Here we give calculated mean nearest-neighbour distance and work function for 8 films with (311) faces. All values come from r2SCAN runs in the unnamed plane-wave code.

```
crystal          crystal structure                     film  mean nearest-neighbour distance (Å)  work function (eV)
Ni9Si16Sn2(311)                  –  15 Å, Sn at the surface                               2.2919                 4.4
Al2Ni9Si16(311)                  –  15 Å, Al at the surface                               2.2839                 4.8
NiSi2(311)                       –  15 Å, Si at the surface                               2.2909                 5.0
Ag(311)                        fcc                    4.9 Å                               2.7879                 4.2
Ni9Si16Ge2(311)                  –  15 Å, Ge at the surface                               2.2895                 4.8
Ir(311)                        fcc                    6.9 Å                               2.5943                 5.3
Pt(311)                        fcc                    3.5 Å                               2.6465                 5.4
Pd(311)                        fcc                    8.2 Å                               2.6894                 5.0
```

In this set, the mean nearest-neighbour distance is largest for Ag(311) (2.7879 Å) and smallest for Al2Ni9Si16(311) (2.2839 Å). No clear link between mean nearest-neighbour distance and work function appears in these data.